Using WC in SIESTA, we calculated the effective electron mass and band gap of 9 crystals of space group R3m, and the results are collected in the table below. The structures used here come from an earlier relaxation with PBE, a different method from the one used for the values. Unlike the other columns, the mean atomic mass was not calculated but simply read off the chemical formula.

```
crystal,electron mass (mₑ),mean atomic mass (u),band gap (eV)
TiSi4C5,1.0,22.03,0.87
Ca2ClF3,0.6,28.77,5.91
KLiNb2O6,2.4,32.78,1.01
Si4PbC5,0.4,37.96,0.32
AlInCdO4,0.2,45.46,0.81
YSc2In2N5,0.5,47.85,1.19
Al2In3As2P3,0.1,64.12,0.53
Zn5Te3Se2,0.1,86.76,0.57
BaPbSeS,0.2,113.89,1.66
```

On the whole, crystals with a larger effective electron mass have a lower mean atomic mass, though the rule is not strict. One pair that breaks the pattern is BaPbSeS and Al2In3As2P3. Although BaPbSeS has a larger effective electron mass (0.2 mₑ, compared with 0.1 mₑ for Al2In3As2P3), its mean atomic mass is higher (113.89 u, compared with 64.12 u).